## Calculated minimum direct gap and volume per atom for crystals that contain barium

Logged here are 9 crystals that contain barium with their minimum direct gap and volume per atom, computed at the OFR2 level using VASP 6.6.1. The mean atomic mass is not a calculated result. It follows directly from the formula.

```
crystal            mean atomic mass (u)  minimum direct gap (eV)  volume per atom (Å³)
BaW2Se6 (C2/m)                    108.8                     0.55                27.740
Ba2HfTiO6 (Fm-3m)                  59.7                     2.57                13.374
Ba2Al3GaO8 (P3)                    39.5                     3.95                14.953
Ba2ScAl3O8 (P3)                    37.8                     3.88                15.532
Ba2Al3InO8 (P3)                    42.7                     3.03                15.675
BaTiO3 (R3m)                       46.6                     2.70                12.748
Ba2TaAlO6 (Fm-3m)                  57.9                     3.69                12.542
BaW2O6 (C2/m)                      66.8                     1.40                14.967
Ba5Se4S (Immm)                    103.5                     2.17                34.459
```

Of the crystals listed, Ba2Al3GaO8 has the largest minimum direct gap, at 3.95 eV, whilst BaW2Se6 has the smallest, at 0.55 eV. On the whole, crystals with a larger minimum direct gap have a lower mean atomic mass. The tendency is not without exceptions. It does not hold for Ba2Al3GaO8 against Ba2ScAl3O8: minimum direct gap 3.95 eV against 3.88 eV, but mean atomic mass 39.5 u against 37.8 u, so the mean atomic mass of Ba2Al3GaO8 is higher. Taking only the 4 crystals that contain aluminium gives a mean minimum direct gap of 3.64 eV. The rest of the table gives 1.88 eV. These results do not establish that each crystal can be made. Some have only ever been proposed on paper.